## Computed minimum direct gap and density for crystals of space group P-3m1

The table below lists minimum direct gap and density for 9 crystals of space group P-3m1, calculated with r2SCAN in the unnamed plane-wave code. Whether every crystal listed can be made is not something these calculations tell you. Some are known only as calculated structures.

| crystal | minimum direct gap (eV) | density (g/cm³) |
|---|---|---|
| GeSn2Te3 | 0.2 | 6.3 |
| In2AuCl3 | 1.6 | 5.3 |
| Bi2O3 | 1.9 | 10.1 |
| Cs2PdC2 | 1.9 | 4.5 |
| SiCO4 | 2.4 | 2.1 |
| Ba2CaTi3O9 | 2.4 | 5.4 |
| ScAlAg2O4 | 2.8 | 5.9 |
| ZrGe3Sn2O9 | 2.9 | 5.5 |
| Ba3MgNb2O9 | 3.5 | 6.2 |

In this set, density does not follow minimum direct gap in any clear way. Of all entries, Bi2O3 has the highest density, at 10.1 g/cm³. SiCO4 has the lowest, at 2.1 g/cm³.